## Table of change in volume per atom and distance to the site's neighbours for point defects in crystals that contain gold

For 15 point defects in crystals that contain gold, the change in volume per atom and distance to the site's neighbours were calculated with PET-OMat-S, using UPET, and are given in the following table.

```
crystal     crystal structure                                                              defect  change in volume (%)  mean distance to neighbours (Å)
Li2AuP               P6_3/mmc                                                              25% Mg                 1.362                            2.569
AuSbTe2                   R3m                                          Ni-doped, cell of 28 atoms                −1.250                            2.593
Fe2Ni2CuAu                 Pm                                                              25% Zn                −1.803                            2.611
LiAuS                    Fddd                                          Cd-doped, cell of 24 atoms                 2.879                            2.656
BeAu                    P2_13                                                              25% In                 5.994                            2.671
AuSn2                    Pbca                                          Ga-doped, cell of 24 atoms                −1.371                            2.771
In3Au4Sn3                P3m1                                                            8.33% Pt                −1.152                            2.824
Ti3Au                   Pm-3n                                          Pd-doped, cell of 64 atoms                −0.180                            2.838
AuPd                     R-3m  Pt-doped, +1% biaxial strain in the (0001) plane, cell of 32 atoms                 0.082                            2.851
AuPt3                    Cmmm                                                            8.33% Ag                 0.813                            2.857
Au                       Cmcm                 12.5% Ag, +0.8% biaxial strain in the (11-20) plane                 0.173                            2.946
LaAuSn                 P6_3mc                  16.7% Li, +1.2% biaxial strain in the (0001) plane                 0.240                            3.045
ThAu                     Cmcm                                          Zr-doped, cell of 24 atoms                −1.853                            3.053
Au2Pb             cubic Laves                                                              25% Bi                −0.061                            3.393
Tl2Au                  I4/mcm                                                            6.25% Pb                −0.409                            3.572
```

A relation between the distance to the site's neighbours and the change in volume per atom is not apparent from these data.